The minimum direct gaps of 7 crystals with the zinc-blende structure appear in the table that follows. They come from calculations with PW91, carried out in GPAW 26.7.0. All geometries were taken from earlier relaxations with PBEsol. The mean atomic mass is simply worked out from the formula, and so stands apart from the calculated values.

```json
[
  {"crystal": "BAs", "mean atomic mass (u)": 43, "minimum direct gap (eV)": 3.450},
  {"crystal": "BN", "mean atomic mass (u)": 12, "minimum direct gap (eV)": 8.885},
  {"crystal": "BP", "mean atomic mass (u)": 21, "minimum direct gap (eV)": 3.503},
  {"crystal": "CdS", "mean atomic mass (u)": 72, "minimum direct gap (eV)": 1.092},
  {"crystal": "BeO", "mean atomic mass (u)": 13, "minimum direct gap (eV)": 7.544},
  {"crystal": "CdTe", "mean atomic mass (u)": 120, "minimum direct gap (eV)": 0.714},
  {"crystal": "BSb", "mean atomic mass (u)": 66, "minimum direct gap (eV)": 3.087}
]
```

- The ranking by minimum direct gap is the exact reverse of the ranking by mean atomic mass, in every place.
- The largest minimum direct gap in the table belongs to BN, at 8.885 eV, and the smallest to CdTe, at 0.714 eV.
- Down one group of the periodic table the minimum direct gap falls at every step: BN 8.885 eV, BP 3.503 eV, BAs 3.450 eV, BSb 3.087 eV.